We consider 11 selenium vacancies in crystals that contain selenium. Their maximum shift of a host atom and outward shift of the neighbours were computed in UPET 0.3.1 at the PET-OMat-S level and are listed below.

```
crystal	crystal structure	defect	max. shift of a host atom (Å)	mean outward shift of neighbours (Å)
PtTeSe	P3m1	Se vacancy, cell of 26 atoms	0.09	0.061
Mn6TeSe5	R32	Se vacancy (site 2 of 2), cell of 23 atoms	0.10	0.063
WSe2	–	Se vacancy, sheet, cell of 35 atoms	0.11	-0.022
As2Se3	–	Se vacancy (site 2 of 3), sheet, cell of 29 atoms	0.12	0.020
Mg2SnPbSe4	Pmm2	Se vacancy (site 1 of 4), cell of 31 atoms	0.43	0.042
Zn3BeSeS3	R3m	Se vacancy, cell of 31 atoms	0.52	-0.268
Zn6Se5S	P3m1	Se vacancy (site 1 of 5), cell of 47 atoms	0.71	-0.267
Cd2HgTe2Se	P3m1	Se vacancy, cell of 23 atoms	0.79	-0.040
GeSb2Se4	R-3m	Se vacancy (next to 3 Ge and 3 Se), +1.5% biaxial strain in the (0001) plane, cell of 27 atoms	1.04	-0.113
Cd2TeSe	R3m	Se vacancy, cell of 27 atoms	1.23	-0.128
Cs5AgSe3	P-62m	Se vacancy, cell of 26 atoms	2.39	-2.374
```

Crystals with a larger outward shift of the neighbours tend to have a smaller maximum shift of a host atom. The rule is not strict. The Se vacancy in GeSb2Se4 is an exception. Its outward shift of the neighbours is larger than that of the Se vacancy in Zn3BeSeS3 (-0.113 Å against -0.268 Å). Yet its maximum shift of a host atom, 1.04 Å, is larger than that of the Se vacancy in Zn3BeSeS3, 0.52 Å.